**Table of distance to the site's neighbours and change in volume per atom: point defects in crystals that contain indium**

For 7 point defects in crystals that contain indium, the distance to the site's neighbours and change in volume per atom were calculated with MACE-MPA-0+D3(BJ), using MACE 0.3.16. The values are collected below.

```
crystal	crystal structure	defect	mean distance to neighbours (Å)	change in volume (%)
Al3InO6	R3	Sn-doped, cell of 40 atoms	2.064	3.14
Sc2InN3	I4/mmm	C-doped, cell of 30 atoms	2.279	0.79
AlGaInN3	P3m1	8.33% C	2.191	0.79
Sc3InN4	C2/m	16.7% Zr	2.243	0.78
AlGa4InSb6	P3m1	Ge-doped, cell of 36 atoms	2.696	0.17
Ga3InSe2S2	P3m1	Zn-doped, cell of 32 atoms	2.389	-0.86
In2AsP	P3m1	25% Ge	2.516	-2.97
```

Of the crystals in the table, Ge-doped AlGa4InSb6 has the largest distance to the site's neighbours, 2.696 Å, and Sn-doped Al3InO6 the smallest, 2.064 Å. Crystals with a larger distance to the site's neighbours mostly have a smaller change in volume per atom, though not in every case. One case against the tendency: C-doped Sc2InN3 has a distance to the site's neighbours of 2.279 Å and Sc3InN4 with 16.7% Zr one of 2.243 Å, but the change in volume per atom of C-doped Sc2InN3 (0.79 %) is larger than that of Sc3InN4 with 16.7% Zr (0.78 %). Taking only the 3 crystals that contain nitrogen, the mean distance to the site's neighbours comes to 2.238 Å, against 2.416 Å for the remaining ones.